# Crystals of space group I4/mmm that contain copper: density of states near the Fermi level and maximum atomic spin moment

For 10 crystals of space group I4/mmm that contain copper we calculated the density of states near the Fermi level and maximum atomic spin moment with PBE in VASP, and the results are gathered in the table below. These calculations start from structures that had already been relaxed with PBEsol. The mean atomic mass in the table was not calculated but simply worked out from each formula.

```json
[
  {"crystal": "Ni2Cu2Ir", "mean atomic mass (u)": 87.34, "DOS within 0.2 eV of the Fermi level (states/eV per atom)": 1.4, "max. spin moment of an atom (μB)": 0.505},
  {"crystal": "Ni2Cu2Rh", "mean atomic mass (u)": 69.48, "DOS within 0.2 eV of the Fermi level (states/eV per atom)": 1.4, "max. spin moment of an atom (μB)": 0.516},
  {"crystal": "Ni2Cu2Ru", "mean atomic mass (u)": 69.11, "DOS within 0.2 eV of the Fermi level (states/eV per atom)": 1.3, "max. spin moment of an atom (μB)": 0.508},
  {"crystal": "CoCu2", "mean atomic mass (u)": 62.01, "DOS within 0.2 eV of the Fermi level (states/eV per atom)": 0.8, "max. spin moment of an atom (μB)": 1.598},
  {"crystal": "CoNi2Cu2", "mean atomic mass (u)": 60.68, "DOS within 0.2 eV of the Fermi level (states/eV per atom)": 1.3, "max. spin moment of an atom (μB)": 1.647},
  {"crystal": "Ni2Cu", "mean atomic mass (u)": 60.31, "DOS within 0.2 eV of the Fermi level (states/eV per atom)": 1.4, "max. spin moment of an atom (μB)": 0.472},
  {"crystal": "Co2NiCu", "mean atomic mass (u)": 60.03, "DOS within 0.2 eV of the Fermi level (states/eV per atom)": 1.1, "max. spin moment of an atom (μB)": 1.647},
  {"crystal": "MnNi2Cu2", "mean atomic mass (u)": 59.88, "DOS within 0.2 eV of the Fermi level (states/eV per atom)": 1.2, "max. spin moment of an atom (μB)": 2.820},
  {"crystal": "Cs2CuF4", "mean atomic mass (u)": 57.91, "DOS within 0.2 eV of the Fermi level (states/eV per atom)": 0.1, "max. spin moment of an atom (μB)": 0.710},
  {"crystal": "Na2CuO2", "mean atomic mass (u)": 28.30, "DOS within 0.2 eV of the Fermi level (states/eV per atom)": 0.5, "max. spin moment of an atom (μB)": 0.366}
]
```

On the whole, the mean atomic mass follows the density of states near the Fermi level: where the density of states near the Fermi level is higher, the mean atomic mass tends to be higher too. The tendency does not hold for Ni2Cu and Ni2Cu2Ru. Although the density of states near the Fermi level of Ni2Cu is higher (1.4 states/eV per atom against 1.3 states/eV per atom), its mean atomic mass is lower than that of Ni2Cu2Ru (60.31 u against 69.11 u). Taken as a group, the 7 crystals that contain nickel have a mean density of states near the Fermi level of 1.3 states/eV per atom, the others one of 0.5 states/eV per atom.